### Distance to the site's neighbours and change in volume per atom of point defects in crystals that contain gallium

The following table covers 10 point defects in crystals that contain gallium and gives their distance to the site's neighbours and change in volume per atom as calculated with r2SCAN+D3(BJ) in the unnamed plane-wave code.

```
crystal       crystal structure                      defect  mean distance to neighbours (Å)  change in volume (%)
Ga2O3                      C2/m   F-doped, cell of 30 atoms                            2.086                   2.5
AlGaPN                      R3m  Si-doped, cell of 28 atoms                            2.313                   0.3
GaAgBrN                     R3m  Si-doped, cell of 28 atoms                            1.777                  -0.5
LaGaS2O                    Pbcm  Cl-doped, cell of 40 atoms                            2.547                   2.3
GaS                    P6_3/mmc                       25% C                            2.197                  -6.3
GaInAs2                    P3m1  Zn-doped, cell of 32 atoms                            2.427                  -1.9
Ga3In3Te4Se2                 Cm  Br-doped, cell of 36 atoms                            2.800                  -1.1
Ba2MgGa7                  P-4m2  Sn-doped, cell of 40 atoms                            2.762                   0.6
GaCuHg2S4                   I-4                      25% Ag                            2.510                  -1.5
ScGaCu2O4                 P-3m1  Cd-doped, cell of 32 atoms                            2.235                   3.7
```

Br-doped Ga3In3Te4Se2 tops the table in distance to the site's neighbours with 2.800 Å. Si-doped GaAgBrN sits at the bottom with 1.777 Å. These results do not tie the change in volume per atom to the distance to the site's neighbours in any consistent way. GaS with 25% C and Cd-doped ScGaCu2O4 have nearly the same distance to the site's neighbours, 2.197 Å and 2.235 Å, but clearly different changes in volume per atom, -6.3 % and 3.7 %.